**Table: mean nearest-neighbour distance and minimum direct gap, sheets that contain phosphorus**

For each of 10 sheets that contain phosphorus, the mean nearest-neighbour distance and minimum direct gap were calculated with PBE, using VASP, and are entered in the table.

\begin{tabular}{lrr}
\hline
crystal & mean nearest-neighbour distance (Å) & minimum direct gap (eV) \\
\hline
AlP & 2.27 & 2.638 \\
Si4Ge2As3P3 & 2.34 & 1.788 \\
Si4Sn2As3P3 & 2.38 & 1.705 \\
Si4Pb2As3P3 & 2.39 & 1.179 \\
InBiPF & 2.56 & 0.987 \\
BP & 1.85 & 0.907 \\
BiPS3 & 2.35 & 0.779 \\
Bi2P2Te2SeS3 & 2.52 & 0.587 \\
ZnSnPCl & 2.59 & 0.544 \\
BiPTeSe2 & 2.61 & 0.476 \\
\hline
\end{tabular}

In crystals whose mean nearest-neighbour distance is larger, the minimum direct gap is mostly smaller. Against the trend, Si4Sn2As3P3 has a minimum direct gap of 1.705 eV, larger than the 0.907 eV of BP, even though its mean nearest-neighbour distance of 2.38 Å is larger than the 1.85 Å of BP. For Si4Sn2As3P3 and BiPS3 the mean nearest-neighbour distance is almost equal (2.38 Å, 2.35 Å), while the minimum direct gap is 1.705 eV for the first and 0.779 eV for the second.